### Table of density of states near the Fermi level and work function for films with (001) faces that contain carbon

The table lists density of states near the Fermi level and work function for 10 films with (001) faces that contain carbon, calculated with PBE in VASP 6.6.1.

```
crystal	crystal structure	film	DOS within 0.2 eV of the Fermi level (states/eV per atom)	work function (eV)
La2SiC3(001)	–	13 Å, Si at the surface	0.39	4.98
Hf3Ti2C5(001)	–	12 Å, Ti at the surface	0.18	4.83
Ta2MoC3(001)	–	13 Å, Mo at the surface	0.43	4.20
HfC(001)	–	12 Å, Hf at the surface	0.15	4.15
Zr2Hf3C5(001)	–	12 Å, Zr at the surface	0.15	3.95
Ta2Nb3C5(001)	–	11 Å, Ta at the surface	0.40	3.69
NbC(001)	rock salt	17.9 Å	0.39	3.68
ZrC(001)	rock salt	4.7 Å	0.10	3.12
Zr2HfCN2(001)	Immm	14.7 Å	0.35	2.43
Zr3CN2(001)	I4/mmm	20.9 Å	0.26	2.42
```

The work function ranges from 2.42 eV for Zr3CN2(001) to 4.98 eV for La2SiC3(001). No consistent trend links density of states near the Fermi level and work function in these data.